Calculated defect formation energy and maximum shift of a host atom of gallium interstitials

The following values are calculated, not measured: defect formation energy and maximum shift of a host atom for 10 gallium interstitials, obtained with PET-OMat-S in UPET 0.3.1.

| crystal | crystal structure | defect | defect formation energy (eV) | max. shift of a host atom (Å) |
|---|---|---|---|---|
| Ga4InN5 | I-4 | Ga interstitial, cell of 31 atoms | 6.33 | 1.08 |
| GaAl3N4 | P3m1 | Ga interstitial, +3% biaxial strain in the (0001) plane, cell of 33 atoms | 7.87 | 0.82 |
| GaAlP2 | R3m | Ga interstitial, cell of 29 atoms | 3.09 | 0.24 |
| GaAlAs2 | R3m | Ga interstitial, cell of 33 atoms | 2.69 | 0.23 |
| Ga4As3P | R3m | Ga interstitial, cell of 33 atoms | 2.55 | 0.21 |
| GaP | C2/m | Ga interstitial, −1% biaxial strain in the (11-20) plane, cell of 37 atoms | 2.58 | 0.18 |
| AlGa2AsP2 | P3m1 | Ga interstitial, cell of 25 atoms | 2.93 | 0.16 |
| Al4GaAs5 | Imm2 | Ga interstitial, cell of 31 atoms | 2.44 | 0.15 |
| Ga2BiAs | C222 | Ga interstitial, −1.5% biaxial strain in the (110) plane, cell of 33 atoms | 1.07 | 0.13 |
| AlGaIn2As4 | P-42m | Ga interstitial, cell of 33 atoms | 1.88 | 0.11 |

Crystals with a higher defect formation energy tend to have a larger maximum shift of a host atom as well, although the trend is not strict. One departure from the trend: the Ga interstitial in AlGa2AsP2 has a higher defect formation energy than the Ga interstitial in Ga4As3P (2.93 eV versus 2.55 eV), while its maximum shift of a host atom is smaller (0.16 Å versus 0.21 Å).

A mean defect formation energy of 2.26 eV is found for the 6 crystals that contain arsenic, compared with 4.97 eV for the remainder. Of the crystals listed, the Ga interstitial in GaAl3N4 has the highest defect formation energy, at 7.87 eV, while the Ga interstitial in Ga2BiAs has the lowest, at 1.07 eV. These are neutral defects. Their energies correspond to atoms being exchanged with the pure elements.